**Crystals that contain cobalt: Poisson's ratio, basal-plane phonon-limited resistivity at 300 K and longitudinal speed of sound**

Below, 6 crystals that contain cobalt are compared by their Poisson's ratio, basal-plane phonon-limited resistivity at 300 K and longitudinal speed of sound. Every entry is a calculated result, obtained with r2SCAN in the unnamed code.

```
crystal            Poisson's ratio  basal-plane phonon-limited resistivity at 300 K (μΩ cm)  longitudinal speed of sound (km/s)
CoSn (P6/mmm)                0.262                                                       52                                5.33
TaAlCoNi (P4mm)              0.293                                                       17                                5.68
TaAlCo2 (P4/mmm)             0.292                                                       19                                5.78
Al2CoRu (P4/mmm)             0.244                                                        8                                7.21
ZrCo2Si2 (I4/mmm)            0.239                                                       18                                7.44
AlCo (CsCl type)             0.226                                                        3                                7.71
```

- Where the longitudinal speed of sound is higher, the basal-plane phonon-limited resistivity at 300 K is mostly lower.
- The tendency does not hold for TaAlCo2 and TaAlCoNi. Of the two, TaAlCo2 has the higher longitudinal speed of sound, at 5.78 km/s compared with 5.68 km/s. Its basal-plane phonon-limited resistivity at 300 K, however, is higher: 19 μΩ cm compared with 17 μΩ cm.
- The basal-plane phonon-limited resistivity at 300 K ranges from 3 μΩ cm for AlCo to 52 μΩ cm for CoSn.